Crystals of space group R-3 that contain oxygen: median optical transition energy and band gap

This table gives median optical transition energy and band gap for 6 crystals of space group R-3 that contain oxygen, all values calculated with r2SCAN in VASP 6.6.1.

```
crystal,median optical transition energy (eV),band gap (eV)
TiNiO3,6.0,2.143
Mn3WO6,5.2,1.149
VAgO3,3.8,1.594
VAuO3,2.9,0.689
VCuO3,1.5,0.707
Mn3MoO6,1.0,0.283
```

The median optical transition energy broadly follows the band gap: crystals whose band gap is larger mostly have a higher median optical transition energy. VAgO3 departs from this: its band gap is larger than that of Mn3WO6 (1.594 eV against 1.149 eV), yet its median optical transition energy is lower (3.8 eV against 5.2 eV).